Electron affinity, mean nearest-neighbour distance and ionisation energy of films with (100) faces

This file covers 8 films with (100) faces. Their electron affinity, mean nearest-neighbour distance and ionisation energy are results of calculations with AM05 in SIESTA 5.4.2, not measured values.

```json
[
  {"crystal": "Si3Sn2C(100)", "crystal structure": "Imm2", "film": "11.2 Å", "electron affinity (eV)": 4.43, "mean nearest-neighbour distance (Å)": 2.16, "ionisation energy (eV)": 4.49},
  {"crystal": "GaIn4As4P(100)", "crystal structure": "I-4m2", "film": "4.2 Å", "electron affinity (eV)": 3.63, "mean nearest-neighbour distance (Å)": 2.54, "ionisation energy (eV)": 4.99},
  {"crystal": "BaIF(100)", "crystal structure": "P4/nmm", "film": "9.2 Å", "electron affinity (eV)": 0.66, "mean nearest-neighbour distance (Å)": 2.89, "ionisation energy (eV)": 4.99},
  {"crystal": "Zn5TeSe2S2(100)", "crystal structure": "I-4m2", "film": "8.1 Å", "electron affinity (eV)": 3.36, "mean nearest-neighbour distance (Å)": 2.39, "ionisation energy (eV)": 5.17},
  {"crystal": "Cd2SeS(100)", "crystal structure": "Pmn2_1", "film": "8.6 Å", "electron affinity (eV)": 4.04, "mean nearest-neighbour distance (Å)": 2.52, "ionisation energy (eV)": 5.78},
  {"crystal": "TiSnO4(100)", "crystal structure": "I-4m2", "film": "5.8 Å", "electron affinity (eV)": 4.23, "mean nearest-neighbour distance (Å)": 1.93, "ionisation energy (eV)": 6.32},
  {"crystal": "ZrHfO4(100)", "crystal structure": "P2_1", "film": "10.1 Å", "electron affinity (eV)": 3.49, "mean nearest-neighbour distance (Å)": 2.05, "ionisation energy (eV)": 6.84},
  {"crystal": "Ga2O3(100)", "crystal structure": "–", "film": "12 Å, Ga at the surface", "electron affinity (eV)": 5.06, "mean nearest-neighbour distance (Å)": 1.88, "ionisation energy (eV)": 7.07}
]
```

Within the table, the mean nearest-neighbour distance is largest for BaIF(100), at 2.89 Å, and smallest for Ga2O3(100), at 1.88 Å. The mean nearest-neighbour distance and the ionisation energy broadly move in opposite directions: where the mean nearest-neighbour distance is larger, the ionisation energy is usually lower. One case that departs from this is Cd2SeS(100), whose mean nearest-neighbour distance of 2.52 Å exceeds the 2.16 Å of Si3Sn2C(100), while its ionisation energy of 5.78 eV is higher than the 4.49 eV of Si3Sn2C(100).